On the minimum direct gaps of crystals of three elements

Collected below are the minimum direct gaps of 14 crystals of three elements, obtained from PBE+U calculations carried out with SIESTA. Before these calculations, all structures were relaxed with PBE. Strictly speaking, the mean atomic mass is not an outcome of the calculations but a consequence of the composition given by the formula.

<table>
<tr><th>crystal</th><th>structure</th><th>mean atomic mass (u)</th><th>minimum direct gap (eV)</th></tr>
<tr><td>Si2GeO6</td><td>C2</td><td>25</td><td>4.756</td></tr>
<tr><td>TiGeO3</td><td>Amm2</td><td>34</td><td>2.571</td></tr>
<tr><td>NaCu7O4</td><td>C2/m</td><td>44</td><td>0.955</td></tr>
<tr><td>PbTiO3</td><td>cubic perovskite</td><td>61</td><td>1.982</td></tr>
<tr><td>ZrGeO3</td><td>Amm2</td><td>42</td><td>3.016</td></tr>
<tr><td>Si3SnO8</td><td>C2/m</td><td>28</td><td>2.909</td></tr>
<tr><td>Si2CO6</td><td>C222</td><td>18</td><td>6.220</td></tr>
<tr><td>TiMnO3</td><td>R-3</td><td>30</td><td>2.585</td></tr>
<tr><td>MnCO3</td><td>R-3c</td><td>23</td><td>4.356</td></tr>
<tr><td>SrTiO3</td><td>I4/mcm</td><td>37</td><td>2.249</td></tr>
<tr><td>MnGeO3</td><td>R-3</td><td>35</td><td>2.022</td></tr>
<tr><td>ZrMnO3</td><td>R-3</td><td>39</td><td>3.464</td></tr>
<tr><td>MgTiO3</td><td>C2/m</td><td>24</td><td>4.118</td></tr>
<tr><td>Hf2GeO6</td><td>Immm</td><td>58</td><td>1.002</td></tr>
</table>

Where the mean atomic mass is higher, the minimum direct gap is usually smaller. The tendency is not without exceptions. Thus ZrGeO3 has a higher mean atomic mass than TiGeO3 (42 u against 34 u), yet its minimum direct gap is larger: 3.016 eV compared with 2.571 eV. Another departure concerns ZrMnO3, whose mean atomic mass of 39 u is higher than the 30 u of TiMnO3. Even so, the minimum direct gap of ZrMnO3 (3.464 eV) is larger than that of TiMnO3 (2.585 eV). A mean minimum direct gap of 4.628 eV holds for the 3 crystals that contain silicon, and one of 2.575 eV for all other entries. Within this set, Si2CO6 shows the largest minimum direct gap and NaCu7O4 the smallest.